## Films that contain scandium: surface energy and mean nearest-neighbour distance

Calculations with PET-OMat-S in UPET gave the surface energy and mean nearest-neighbour distance of 10 films that contain scandium, which are collected in this table.

| crystal | crystal structure | film | surface energy (J/m²) | mean nearest-neighbour distance (Å) |
|---|---|---|---|---|
| ScSb(001) | rock salt | 14.7 Å | 0.5 | 2.91 |
| Sc4AlN5(100) | C2/m | 4.5 Å | 3.1 | 1.99 |
| Sc3Al(111) | Cu3Au type | 5.1 Å | 1.2 | 2.90 |
| MgSc2N(11-20) | P6_3/mmc | 4.8 Å | 1.2 | 2.34 |
| ScCoTe(110) | half-Heusler | 8.4 Å | 1.1 | 2.51 |
| ScTaB2(100) | Pmn2_1 | 4.7 Å | 2.6 | 2.07 |
| ScGe(110) | Cmcm | 11.1 Å | 1.5 | 2.68 |
| Sc2Al3InN6(10-10) | P31m | 14.8 Å | 1.3 | 1.93 |
| ScAl3(111) | Cu3Au type | 14.1 Å | 1.1 | 2.88 |
| Sc2Te2Se(11-20) | P-6m2 | 6.5 Å | 0.5 | 2.71 |

Where the mean nearest-neighbour distance was larger, the surface energy was usually lower. One counterexample was Sc3Al(111), whose mean nearest-neighbour distance of 2.90 Å was larger than that of ScCoTe(110), at 2.51 Å. Its surface energy, 1.2 J/m², was nevertheless higher than the 1.1 J/m² found for ScCoTe(110).